This table gives calculated density of states near the Fermi level and work function for 12 films that contain niobium. The calculations used RPBE and were run in SIESTA. The crystal structures were relaxed beforehand with PBEsol.

```
crystal            crystal structure                    film  DOS within 0.2 eV of the Fermi level (states/eV per atom)  work function (eV)
NbVO4(100)                     I-4m2                   5.8 Å                                                       0.27                 3.8
TaNbC2(100)                     C2/m                  11.1 Å                                                       0.28                 3.3
Sr2NbRuO6(100)                  I4/m                  11.1 Å                                                       0.30                 3.5
Ta6Nb3C2N7(10-10)                  –  14 Å, C at the surface                                                       0.31                 4.3
Ta6Nb3P2N7(10-10)                  –  14 Å, P at the surface                                                       0.34                 4.8
TiNbO4(100)                    I-4m2                   3.9 Å                                                       0.36                 3.6
Ta2NbN3(10-10)                     –  14 Å, N at the surface                                                       0.39                 4.3
HfTiNbN3(110)                   I4mm                   4.4 Å                                                       0.53                 2.1
TiNbGe2(010)                    Cmmm                   7.0 Å                                                       0.75                 3.5
TiNbRu2(110)                  P4/mmm                   6.5 Å                                                       0.78                 4.1
Ta2NbSi6(001)                   C222                   6.6 Å                                                       0.82                 3.9
NbMo2(100)                      Fmmm                   6.3 Å                                                       1.32                 3.0
```

At 4.8 eV, Ta6Nb3P2N7(10-10) has the largest work function in the table, and HfTiNbN3(110), at 2.1 eV, has the smallest. Within this set, the work function does not follow the density of states near the Fermi level in any recognizable way. For the 5 crystals that contain tantalum, the mean work function comes to 4.1 eV, whereas the other crystals average 3.4 eV.